Crystals that contain mercury: band gaps

This entry holds the band gaps of 8 crystals that contain mercury, as calculated with PBE in FLEUR. Before these calculations, all structures were relaxed with PBE+D3(BJ). The mean atomic masses were worked out from the formulas alone.

```
crystal    structure  band gap (eV)  mean atomic mass (u)
CdHgCl4         C2/m          2.307                 75.80
CdHgBr4        P-4m2          1.700                105.44
HgO             Pnma          1.122                108.29
CdHgI4          C2/m          1.097                136.77
HgSe        wurtzite          0.000                139.78
HgSe          P3_221          0.642                139.78
HgSe     zinc blende          0.000                139.78
HgSe       NiAs type          0.000                139.78
```

Taking the 4 crystals that contain selenium separately, their mean band gap comes to 0.161 eV, while the others average 1.556 eV. In most pairs of crystals, the one with the higher mean atomic mass has the smaller band gap.